This table gives band gap, effective hole mass and effective electron mass for 6 crystals of space group R3. They were computed in GPAW at the PBEsol level.

<table>
<tr><th>crystal</th><th>band gap (eV)</th><th>hole mass (mₑ)</th><th>electron mass (mₑ)</th></tr>
<tr><td>Mg4Si3GeSe12</td><td>0.300</td><td>0.55</td><td>0.2</td></tr>
<tr><td>Zr3HfZn4O12</td><td>3.593</td><td>2.56</td><td>0.5</td></tr>
<tr><td>Sc2AlInO6</td><td>3.532</td><td>1.73</td><td>0.5</td></tr>
<tr><td>Sc2AlInSe6</td><td>0.688</td><td>0.74</td><td>0.5</td></tr>
<tr><td>Ag6AsPO6</td><td>1.579</td><td>0.92</td><td>1.0</td></tr>
<tr><td>MgTiBi2S6</td><td>0.793</td><td>0.66</td><td>1.1</td></tr>
</table>

The band gap is largest for Zr3HfZn4O12 (3.593 eV) and smallest for Mg4Si3GeSe12 (0.300 eV). The effective hole mass and the band gap tend to rise together: a larger effective hole mass usually goes with a larger band gap.

Compare Sc2AlInSe6 and MgTiBi2S6: the effective hole mass is 0.74 mₑ for Sc2AlInSe6 and 0.66 mₑ for MgTiBi2S6, while the band gap is 0.688 eV and 0.793 eV. So the crystal with the larger effective hole mass here has the smaller band gap. Splitting the table gives a mean band gap of 2.901 eV for the 3 crystals that contain oxygen and 0.594 eV for all others.